Calculations with r2SCAN in the unnamed plane-wave code give the change in volume per atom and substitution energy of 13 point defects in crystals that contain germanium, collected in the table below.

| crystal | crystal structure | defect | change in volume (%) | substitution energy (eV) |
|---|---|---|---|---|
| Mg2GeO4 | spinel | Si-doped, cell of 56 atoms | -0.83 | -3.158 |
| Mg2Zn2SiGeS8 | C2/m | Al-doped, cell of 28 atoms | -0.22 | -1.621 |
| Pt2SiGe | Pm | Al-doped, cell of 32 atoms | -0.45 | -1.461 |
| Si2GeC | P6_3mc | B-doped, cell of 32 atoms | 0.65 | -1.345 |
| W3Si5Ge | Fmm2 | V-doped, cell of 27 atoms | -0.62 | -0.387 |
| GeO2 | P4_2/mnm | Sn-doped, cell of 48 atoms | 1.83 | 0.448 |
| FeGe2 | I4/mcm | Sb-doped, cell of 24 atoms | 2.60 | 0.453 |
| GeTe | R3m | Rh-doped, cell of 32 atoms | -4.77 | 0.480 |
| Cu2GeO4 | I4_1/amd | Ga-doped, cell of 28 atoms | -0.17 | 0.613 |
| LaIrGe3 | I4mm | In-doped, cell of 25 atoms | 1.54 | 0.617 |
| YGe3 | Cmcm | Hf-doped, cell of 32 atoms | -1.95 | 0.991 |
| Sc2Au2GeSn | P-4m2 | Zr-doped, cell of 24 atoms | 0.27 | 1.089 |
| ZnAg2GeSe4 | I-4 | As-doped, cell of 32 atoms | -0.22 | 1.393 |

Knowing the change in volume per atom of a crystal here says little about its substitution energy. Looking at change in volume per atom alone, Sb-doped FeGe2 leads with 2.60 %, and Rh-doped GeTe trails with -4.77 %. In these figures, the defects carry no charge, and atoms are exchanged with the pure elements.